Calculated net spin moments per atom of crystals that contain arsenic

The net spin moments per atom of 16 crystals that contain arsenic were computed with Quantum ESPRESSO 7.5, using PBE, and are shown in the following table. Mind that the mean atomic mass is not calculated here. It is fixed by the chemical formula.

| crystal | mean atomic mass (u) | net moment per atom (μB) |
|---|---|---|
| Mn2CuAuAs2 (P-4m2) | 86.71 | 1.149 |
| BaCo2As2 (I4/mmm) | 81.01 | 0.201 |
| MnCoAs (P-62m) | 62.93 | 1.058 |
| MnAuAs (P4/nmm) | 108.94 | 0.000 |
| Mn3Fe2RuAs3 (Amm2) | 66.93 | 1.424 |
| Mn3Co3AsP2 (P-62m) | 53.16 | 1.035 |
| Mn2Co2SbAs (P-4m2) | 70.74 | 1.000 |
| BaCoCuAs2 (I-4m2) | 81.93 | 0.202 |
| FeAs (Pnma) | 65.38 | 0.000 |
| LiMnAsO4 (Pnma) | 28.69 | 0.714 |
| CrCuAs (P-62m) | 63.49 | 1.301 |
| SrFeReAsO6 (R3) | 50.06 | 0.200 |
| Y2AlCo2As (P4mm) | 66.26 | 0.071 |
| Fe2PbAs2H2O10 (C2/m) | 37.10 | 0.580 |
| CaMn2As2 (P-3m1) | 59.96 | 0.000 |
| KFe2As2 (I4/mmm) | 60.13 | 0.341 |

Two crystals of nearly equal mean atomic mass, Mn3Fe2RuAs3 at 66.93 u and Y2AlCo2As at 66.26 u, have a clearly different net spin moment per atom, namely 1.424 μB and 0.071 μB. Sorting the crystals by mean atomic mass does not bring the net spin moment per atom into any recognisable order.